Calculated band gap and electron affinity across films that contain oxygen

The values of band gap and electron affinity in the table come from r2SCAN calculations in the unnamed plane-wave code on 10 films that contain oxygen. Before these calculations, we relax the crystal structures with PBE.

```
crystal         crystal structure    film  band gap (eV)  electron affinity (eV)
Cu2P2O7(110)                 C2/m  15.6 Å           0.51                    6.21
Mg2ZnO3(001)                 Immm   4.5 Å           0.90                    3.15
MgCd3O4(010)                   Cm   8.9 Å           1.30                    4.67
TaAlN2O(010)                   Cc  12.2 Å           1.77                    3.50
SnO2(0001)                 P3_221  12.8 Å           1.91                    5.83
Ba2ZnMoO6(110)              Fm-3m   5.8 Å           2.41                    3.10
Ta2O5(010)                   Pmmn   6.6 Å           2.43                    3.49
ZrO2(010)                  P2_1/c   7.9 Å           2.56                    1.29
Al2O3(100)                   Pbcn   3.5 Å           3.64                    2.77
NaNbO3(10-11)                 R-3  13.4 Å           4.26                    2.58
```

The table places Cu2P2O7(110) at the top in electron affinity, with 6.21 eV, and ZrO2(010) at the bottom, with 1.29 eV. Crystals with a larger band gap mostly have a smaller electron affinity. One exception involves SnO2(0001) and Mg2ZnO3(001). The band gap of SnO2(0001) is larger (1.91 eV against 0.90 eV), but its electron affinity is larger (5.83 eV against 3.15 eV).